## The maximum atomic spin moment, work function and surface energy of films that contain manganese

For 14 films that contain manganese, the maximum atomic spin moment, work function and surface energy were calculated with LDA, using VASP 6.6.1. The table collects the results.

| crystal | crystal structure | film | max. spin moment of an atom (μB) | work function (eV) | surface energy (J/m²) |
|---|---|---|---|---|---|
| MnMoO4(001) | P2/c | 9.5 Å | 3.240 | 5.280 | 1.445 |
| Mn3Ga(0001) | P6_3/mmc | 6.1 Å | 0.285 | 5.135 | 2.178 |
| MnCrGa2(110) | Heusler | 6.2 Å | 2.517 | 4.941 | 1.860 |
| MnZnTe2(001) | Pnnm | 8.3 Å | 3.701 | 4.883 | 0.486 |
| MnZn2Ni(110) | P4/mmm | 7.4 Å | 2.905 | 4.750 | 2.053 |
| MnNi2Sb(110) | Heusler | 8.3 Å | 3.632 | 4.693 | 1.282 |
| MnSi(001) | P2_13 | 4.4 Å | 2.391 | 4.664 | 2.742 |
| MnSe(001) | rock salt | 5.1 Å | 3.680 | 4.663 | 0.432 |
| MnS(110) | rock salt | 10.1 Å | 3.231 | 4.633 | 0.935 |
| MnGe(001) | P2_13 | 6.9 Å | 2.537 | 4.582 | 1.932 |
| TiMnCo2(110) | Heusler | 4.0 Å | 2.607 | 4.570 | 2.497 |
| NbMnGe(10-10) | P-62m | 5.5 Å | 2.061 | 4.423 | 2.876 |
| MnBi(11-20) | NiAs type | 8.3 Å | 3.357 | 4.395 | 1.045 |
| MnTe(11-20) | NiAs type | 4.0 Å | 2.303 | 4.354 | 0.632 |

Crystals with a higher surface energy mostly have a smaller maximum atomic spin moment. Compare MnZn2Ni(110) with MnTe(11-20): a higher surface energy for MnZn2Ni(110) (2.053 J/m² against 0.632 J/m²) comes with a larger maximum atomic spin moment (2.905 μB against 2.303 μB). The highest surface energy belongs to NbMnGe(10-10) (2.876 J/m²), the lowest surface energy to MnSe(001) (0.432 J/m²).